The 15 point defects in crystals that contain gallium in the following table were each treated with r2SCAN in VASP, and the table shows the calculated defect formation energy, maximum atomic spin moment and maximum gap near the Fermi level.

| crystal | crystal structure | defect | defect formation energy (eV) | max. spin moment of an atom (μB) | max. gap near the Fermi level (eV) |
|---|---|---|---|---|---|
| Ba2NbGaO6 | P4/mmm | Nb vacancy, cell of 39 atoms | 16.3 | 0.507 | 2.55 |
| Sr2GaSbO6 | I4/m | Sb vacancy, cell of 39 atoms | 13.1 | 0.620 | 2.39 |
| Ga2CdO4 | spinel | Ga vacancy, cell of 27 atoms | 9.5 | 0.400 | 1.55 |
| MgScGaO4 | Imma | Mg vacancy, cell of 27 atoms | 9.5 | 0.431 | 2.84 |
| CaGa2O4 | spinel | Ga vacancy, cell of 27 atoms | 9.3 | 0.430 | 2.81 |
| ScGaCu2O4 | P-3m1 | Ga vacancy, cell of 31 atoms | 7.0 | 0.237 | 1.79 |
| GaAlP2 | Cm | P vacancy (site 3 of 6), cell of 35 atoms | 4.5 | 0.170 | 0.69 |
| Al5Ga3As8 | Cm | As vacancy (site 6 of 6), cell of 31 atoms | 4.3 | 0.077 | 0.44 |
| Al3GaP4 | Cm | Ga-on-P antisite (site 2 of 4), cell of 32 atoms | 3.7 | 0.365 | 0.58 |
| Al2GaBAs4 | Pm | As vacancy (site 2 of 4), cell of 31 atoms | 3.7 | 0.278 | 0.38 |
| Ga3In2N5 | R3m | N vacancy (site 2 of 5), cell of 29 atoms | 3.1 | 0.099 | 0.91 |
| ScAl2GaN4 | Pm | N interstitial, cell of 33 atoms | 3.0 | 0.297 | 1.73 |
| Ga3In3AsP5 | P3m1 | P vacancy (site 4 of 5), cell of 35 atoms | 2.8 | 0.109 | 0.47 |
| Ga2BiSe4 | P4/nnc | Bi vacancy, cell of 27 atoms | 2.6 | 0.117 | 1.43 |
| Ga4Sb2AsP | Pm | P interstitial, cell of 33 atoms | 2.1 | 0.225 | 0.36 |

The highest defect formation energy here is that of the Nb vacancy in Ba2NbGaO6, 16.3 eV, and the lowest is found for the P interstitial in Ga4Sb2AsP, 2.1 eV. If the crystals are compared in pairs, the one with the higher defect formation energy usually also has the larger maximum atomic spin moment. The As vacancy in Al5Ga3As8 and the P interstitial in Ga4Sb2AsP go against this tendency. The defect formation energy is higher for the As vacancy in Al5Ga3As8 (4.3 eV) than for the P interstitial in Ga4Sb2AsP (2.1 eV), whereas the maximum atomic spin moment of the As vacancy in Al5Ga3As8, 0.077 μB, is smaller than that of the P interstitial in Ga4Sb2AsP, 0.225 μB. The defect energies are for neutral defects, with atoms exchanged with the pure elements.